### Comparing density of states near the Fermi level and work function in films with (100) faces

The table below collects the density of states near the Fermi level and work function for 10 films with (100) faces, computed with revPBE in SIESTA. For the structures, we used ones already relaxed with PBEsol, a separate method from the one used here.

```
crystal          crystal structure    film  DOS within 0.2 eV of the Fermi level (states/eV per atom)  work function (eV)
V2Al5(100)                  P4/mbm   4.5 Å                                                      1.380               3.743
In4CuAg(100)                  I422   6.8 Å                                                      0.385               3.827
YTiGe(100)                  P4/nmm   4.0 Å                                                      1.740               2.352
TiNbSi2Ge2(100)                 C2   6.4 Å                                                      0.546               3.958
Cu2NCl(100)                     C2   7.1 Å                                                      0.460               5.342
Nb2WMo2(100)                  C2/m   6.5 Å                                                      0.963               2.868
NiSi(100)                     Pnma  10.2 Å                                                      0.412               4.565
RhTe2(100)                    Pnnm  10.8 Å                                                      0.807               4.370
NiPtSi2(100)                Pmn2_1   3.5 Å                                                      0.723               4.808
Fe4Ni(100)                    C2/m  11.5 Å                                                      0.944               3.631
```

Broadly, crystals with a larger work function have a lower density of states near the Fermi level, though not every pair follows this. One exception is NiPtSi2(100) against In4CuAg(100): NiPtSi2(100) has the larger work function (4.808 eV against 3.827 eV), yet its density of states near the Fermi level is higher, 0.723 states/eV per atom against 0.385 states/eV per atom. Of all the crystals here, Cu2NCl(100) gives the largest work function, 5.342 eV, and YTiGe(100) the smallest work function, 2.352 eV.